**Electron affinity, band gap and ionisation energy of films with (100) faces from calculation**

The table lists the electron affinity, band gap and ionisation energy of 9 films with (100) faces, calculated with PBE in VASP 6.6.1. The calculations start from structures previously relaxed with LDA.

| crystal | crystal structure | film | electron affinity (eV) | band gap (eV) | ionisation energy (eV) |
|---|---|---|---|---|---|
| RbGaClF3(100) | – | 7 Å, Cl at the surface | 2.79 | 5.214 | 8.0 |
| RbGaF4(100) | I-4m2 | 14.8 Å | 3.63 | 4.857 | 8.5 |
| RbGaBrF3(100) | – | 7 Å, Br at the surface | 2.72 | 4.274 | 7.0 |
| HfTiO4(100) | I-4m2 | 3.9 Å | 3.37 | 3.771 | 7.1 |
| Ga3InO6(100) | – | 12 Å, In at the surface | 4.24 | 2.324 | 6.6 |
| Li2LuCl5(100) | I4/m | 4.0 Å | 4.69 | 2.010 | 6.7 |
| Cs2TiIBrCl4(100) | I4mm | 7.4 Å | 4.67 | 1.580 | 6.3 |
| ZnO(100) | P4_2/mnm | 8.3 Å | 4.27 | 1.164 | 5.4 |
| ZnHg4Te5(100) | Imm2 | 9.0 Å | 3.97 | 0.855 | 4.8 |

Values of the band gap lie between 0.855 eV, for ZnHg4Te5(100), and 5.214 eV, for RbGaClF3(100). A larger band gap is, in most cases, accompanied by a higher ionisation energy. RbGaClF3(100) departs from this trend. Its band gap is larger than that of RbGaF4(100) (5.214 eV against 4.857 eV), yet its ionisation energy is lower (8.0 eV against 8.5 eV). The 3 crystals that contain fluorine have a mean band gap of 4.782 eV, compared with 1.951 eV for the others.